**Table of change in volume per atom and maximum gap near the Fermi level for point defects in crystals that contain potassium**

Below are the change in volume per atom and maximum gap near the Fermi level of 6 point defects in crystals that contain potassium. Each value was computed with PBE in SIESTA.

\begin{tabular}{lrrrr}
\hline
crystal & crystal structure & defect & change in volume (\%) & max. gap near the Fermi level (eV) \\
\hline
K2CaC2O6 & R-3m & 25\% Sr & -4.51 & 2.244 \\
KLaF4 & Pmn2\_1 & Na-doped, cell of 24 atoms & -2.64 & 6.262 \\
KAg2SbS4 & I-42m & Cd-doped, cell of 32 atoms & 1.17 & 0.925 \\
RbKSn2O3 & R-3m & 12.5\% Sb, +1\% biaxial strain in the (0001) plane & -0.88 & 0.974 \\
KLaO2 & R-3m & 25\% Zr & -6.19 & 3.026 \\
KMgF3 & cubic perovskite & 25\% Bi & 13.55 & 3.690 \\
\hline
\end{tabular}

No crystal in the table exceeds the maximum gap near the Fermi level of Na-doped KLaF4, which is 6.262 eV, and none falls below that of Cd-doped KAg2SbS4, which is 0.925 eV. The table shows no clear relation between maximum gap near the Fermi level and change in volume per atom.